Computed density and band gap of crystals of space group I-42m

The table lists density and band gap for 15 crystals of space group I-42m, all calculated with PBEsol in GPAW.

```
crystal       density (g/cm³)  band gap (eV)
Li4TiS4                  1.87            2.4
Be2GaCuS4                3.55            2.0
LiGa2CuS4                3.67            1.1
TiZnCu2S4                4.15            0.6
Rb2AlInSe4               4.58            2.1
ZrTi3O8                  4.97            2.5
MgZn3O4                  5.00            1.3
GaCd2AuS4                5.64            0.3
SrAl2SnO6                5.71            1.0
ZnAg2SnTe4               6.09            0.0
MnAu2SnS4                6.46            0.0
Cu2HgGeTe4               6.76            0.0
Zr2HfTiO8                6.86            3.4
ZrHf3O8                  9.54            4.3
V2FeCoNi6Pd6            10.09            0.0
```

In this set, density and band gap appeared unrelated.

As is usual for PBEsol, the band gaps here are expected to be smaller than measured. Some of the crystals considered exist only on paper, and calculations of this kind do not show which of them can be made.